The following table covers 10 crystals of the CsCl type. It shows their calculated longitudinal speed of sound, density and transverse speed of sound, obtained with WC in SIESTA.

| crystal | longitudinal speed of sound (km/s) | density (g/cm³) | transverse speed of sound (km/s) |
|---|---|---|---|
| FeSi | 7.8 | 6.8 | 4.27 |
| VMn | 7.6 | 7.6 | 4.14 |
| FeRh | 5.8 | 10.0 | 2.95 |
| WMo | 5.8 | 14.8 | 3.12 |
| HfRu | 5.1 | 14.0 | 2.75 |
| TaNb | 4.5 | 12.8 | 1.97 |
| LiPd | 4.1 | 7.4 | 2.11 |
| LuAg | 3.6 | 11.0 | 1.87 |
| CaTl | 2.9 | 7.1 | 1.63 |
| CsBr | 2.6 | 4.7 | 1.51 |

For most crystals here, the longitudinal speed of sound and the transverse speed of sound change in the same direction. A higher longitudinal speed of sound usually comes with a higher transverse speed of sound. Not every pair fits. Compare TaNb (longitudinal speed of sound 4.5 km/s, transverse speed of sound 1.97 km/s) with LiPd (longitudinal speed of sound 4.1 km/s, transverse speed of sound 2.11 km/s). The longitudinal speed of sound is higher for TaNb, and yet the transverse speed of sound is lower. For the longitudinal speed of sound, the two ends of the range are FeSi and CsBr. FeSi sits at the top with 7.8 km/s, and CsBr sits at the bottom with 2.6 km/s.